# Minimum optical phonon frequency and effective electron mass of crystals that contain rubidium

This table covers 6 crystals that contain rubidium and gives minimum optical phonon frequency and effective electron mass for each. The values come from AM05 calculations run in SIESTA 5.4.2.

\begin{tabular}{lrrr}
\hline
crystal & structure & min. optical phonon at Γ (cm⁻¹) & electron mass (mₑ) \\
\hline
RbIO4 & F-43m & -85.89 & 0.6 \\
RbCaIBr2 & Pmma & -30.27 & 0.3 \\
RbZn2BH2O3 & R32 & 22.74 & 0.6 \\
RbZn2BBr2O3 & R32 & 32.27 & 0.4 \\
RbMg4As2P & P4/mmm & 34.32 & 0.4 \\
RbZn2BCl2O3 & R32 & 41.11 & 0.5 \\
\hline
\end{tabular}

In this table the effective electron mass neither rises nor falls with the minimum optical phonon frequency in any clear way. Of the crystals, 3 contain boron. Their mean minimum optical phonon frequency is 32.04 cm⁻¹, against −27.28 cm⁻¹ for the others. The minimum optical phonon frequency ranges from −85.89 cm⁻¹ for RbIO4 to 41.11 cm⁻¹ for RbZn2BCl2O3. Where the table gives a negative frequency, that mode is imaginary. So the structure is not stable in the form shown. Some of these crystals exist only on paper. Calculations of this kind do not show which ones can be made.